## Computed maximum gap near the Fermi level, distance to the site's neighbours and change in volume per atom, point defects in crystals that contain carbon

Calculated maximum gap near the Fermi level, distance to the site's neighbours and change in volume per atom for 11 point defects in crystals that contain carbon are tabulated here. Method: r2SCAN, program: VASP 6.6.1.

```
crystal   crystal structure                      defect  max. gap near the Fermi level (eV)  mean distance to neighbours (Å)  change in volume (%)
C                   diamond   B-doped, cell of 54 atoms                                4.10                             1.58                  0.58
KCSN                   Pbcm                    12.5% Ca                                3.96                             2.51                 -3.50
Si5SnC6                  Cm   B-doped, cell of 36 atoms                                2.33                             1.80                 -1.62
Al4C3                  R-3m  Cd-doped, cell of 28 atoms                                2.29                             2.31                  2.71
Al2CS                   R3m                    14.3% As                                1.45                             2.38                  1.30
Hf2Si3C5               P3m1   Y-doped, cell of 40 atoms                                1.18                             2.25                  1.06
Si4SnC5                P3m1  Sb-doped, cell of 40 atoms                                1.01                             2.11                  2.42
K2PtC2                P-3m1  Cu-doped, cell of 30 atoms                                0.83                             1.89                 -0.28
SnC             zinc blende                     6.25% N                                0.68                             2.21                  0.15
SiC                  P6_3mc                      25% Ag                                0.65                             2.17                  8.75
Si6GeC5                P31m                    5.56% Bi                                0.61                             2.31                  4.06
```

Of all entries, KCSN with 12.5% Ca has the largest distance to the site's neighbours at 2.51 Å, while B-doped C has the smallest at 1.58 Å. The distance to the site's neighbours and the change in volume per atom show no clear relation in this table.